Mean nearest-neighbour distance and maximum zone-centre phonon frequency without LO shift for crystals that contain boron

This table lists mean nearest-neighbour distance and maximum zone-centre phonon frequency without LO shift for 11 crystals that contain boron. All values were calculated with PBE+D3(BJ) in the unnamed code.

```
crystal            mean nearest-neighbour distance (Å)  max. phonon at Γ, no LO shift (cm⁻¹)
InB3N4 (Imm2)                                   1.5250                               1636.67
B4PN3 (Pmm2)                                    1.5127                               1533.78
AlB3SbN3 (Pmm2)                                 1.5872                               1447.15
GaB3P2N2 (Pmm2)                                 1.6098                               1440.19
AlB3AsN3 (Pmm2)                                 1.5585                               1327.23
GaB3AsN3 (Pmm2)                                 1.5627                               1298.27
AlB3PN3 (Pmm2)                                  1.5453                               1281.99
GaB3P2N2 (Imm2)                                 1.7051                               1207.89
AlB3P2N2 (Imm2)                                 1.7031                               1201.03
AlB5P6 (P-6m2)                                  1.9384                                945.58
BAs (zinc blende)                               2.0630                                695.99
```

Crystals with a higher maximum zone-centre phonon frequency without LO shift mostly have a smaller mean nearest-neighbour distance. AlB3SbN3 and AlB3PN3 are one exception to this. The maximum zone-centre phonon frequency without LO shift of AlB3SbN3 is higher (1447.15 cm⁻¹ against 1281.99 cm⁻¹). Its mean nearest-neighbour distance is larger (1.5872 Å against 1.5453 Å). GaB3P2N2 (Pmm2) and GaB3AsN3 likewise break the pattern. The maximum zone-centre phonon frequency without LO shift is higher for GaB3P2N2 (Pmm2) (1440.19 cm⁻¹) than for GaB3AsN3 (1298.27 cm⁻¹). The mean nearest-neighbour distance of GaB3P2N2 (Pmm2) (1.6098 Å) is still larger than that of GaB3AsN3 (1.5627 Å). In AlB3PN3 1281.99 cm⁻¹, AlB3AsN3 1327.23 cm⁻¹, AlB3SbN3 1447.15 cm⁻¹, one element goes down its group of the periodic table. The maximum zone-centre phonon frequency without LO shift increases steadily along the series. The 3 crystals that contain arsenic have a mean maximum zone-centre phonon frequency without LO shift of 1107.16 cm⁻¹. The others have a mean of 1336.79 cm⁻¹. The maximum zone-centre phonon frequency without LO shift ranges from 695.99 cm⁻¹ for BAs to 1636.67 cm⁻¹ for InB3N4.